In the table, 6 single layers appear with their band gap, electron affinity and ionisation energy. Each value was calculated with HSE12s in VASP 6.6.1. The calculations started from structures that had been relaxed with HSE06+D3.

| crystal | band gap (eV) | electron affinity (eV) | ionisation energy (eV) |
|---|---|---|---|
| Mg2Al2Se5 | 2.386 | 3.107 | 5.49 |
| Ga2Se5 | 2.301 | 3.730 | 6.03 |
| As2Te2S | 1.367 | 3.822 | 5.19 |
| SbSe2 | 1.659 | 3.878 | 5.54 |
| SiS2 | 2.292 | 4.798 | 7.09 |
| SnS2 | 2.525 | 4.961 | 7.49 |

The table showed a tendency for the electron affinity to be larger in crystals whose ionisation energy was higher. One exception was Mg2Al2Se5. Its ionisation energy of 5.49 eV was higher than the 5.19 eV of As2Te2S, but its electron affinity of 3.107 eV was smaller than the 3.822 eV of As2Te2S. We split the table into the 3 crystals that contain sulfur and the others. The mean electron affinity was 4.527 eV for the first group and 3.572 eV for the second.